Calculated density of states near the Fermi level, net spin moment per atom and degree of spin polarisation near the Fermi level of crystals of two elements

Below are 9 crystals of two elements with their density of states near the Fermi level, net spin moment per atom and degree of spin polarisation near the Fermi level. Each value was computed in GPAW 26.7.0 at the PBE level.

```
crystal,structure,DOS within 0.2 eV of the Fermi level (states/eV per atom),net moment per atom (μB),degree of spin polarisation (%)
Fe3Si,Pm-3n,0.8,1.65,10.4
Co5Pd,P-6m2,0.9,1.45,65.5
FeAg,P4/mmm,0.9,1.44,69.7
Co2Cu,I4/mcm,1.1,1.14,70.7
Co2Cu,C2/m,0.9,1.07,61.1
Fe3C2,I4/mmm,1.0,0.83,42.8
VPd3,Cu3Au type,1.2,0.32,87.5
Ru2Si,P6_3/mmc,1.3,0.21,17.1
Co2Si,antifluorite,1.4,0.19,42.4
```

A larger net spin moment per atom usually goes with a lower density of states near the Fermi level in this table. Co2Cu (I4/mcm) goes against this. Its net spin moment per atom is larger than that of Co2Cu (C2/m) (1.14 μB against 1.07 μB). Yet its density of states near the Fermi level is higher (1.1 states/eV per atom against 0.9 states/eV per atom). The density of states near the Fermi level is highest for Co2Si and lowest for Fe3Si. The two values are 1.4 states/eV per atom and 0.8 states/eV per atom.